Table: band gap and ionisation energy for films with (11-20) faces

All values below come from HSEsol calculations in VASP and give the band gap and ionisation energy of 9 films with (11-20) faces. A prior relaxation with r2SCAN supplies the structures used here.

| crystal | crystal structure | film | band gap (eV) | ionisation energy (eV) |
|---|---|---|---|---|
| GeSnTeSe(11-20) | R3m | 6.3 Å | 0.939 | 5.1 |
| B3SbAs2(11-20) | P3m1 | 7.0 Å | 1.049 | 5.5 |
| HgCdTe2(11-20) | P3m1 | 9.2 Å | 1.766 | 5.8 |
| RbPb2AsBr2(11-20) | P-6m2 | 4.3 Å | 1.861 | 4.8 |
| NaBeAs(11-20) | P6_3/mmc | 5.7 Å | 1.931 | 4.9 |
| InN(11-20) | wurtzite | 3.6 Å | 1.954 | 6.1 |
| MgCdSe2(11-20) | R-3m | 3.9 Å | 2.112 | 6.0 |
| MgCdS2(11-20) | R3m | 8.1 Å | 3.380 | 7.0 |
| RbSbF6(11-20) | R-3 | 11.6 Å | 7.585 | 11.5 |

As a rule, where the band gap is larger, the ionisation energy is higher too. Not every pair follows the rule. The band gap of RbPb2AsBr2(11-20) is larger than that of GeSnTeSe(11-20), 1.861 eV against 0.939 eV, yet its ionisation energy, 4.8 eV, is lower than that of GeSnTeSe(11-20), 5.1 eV.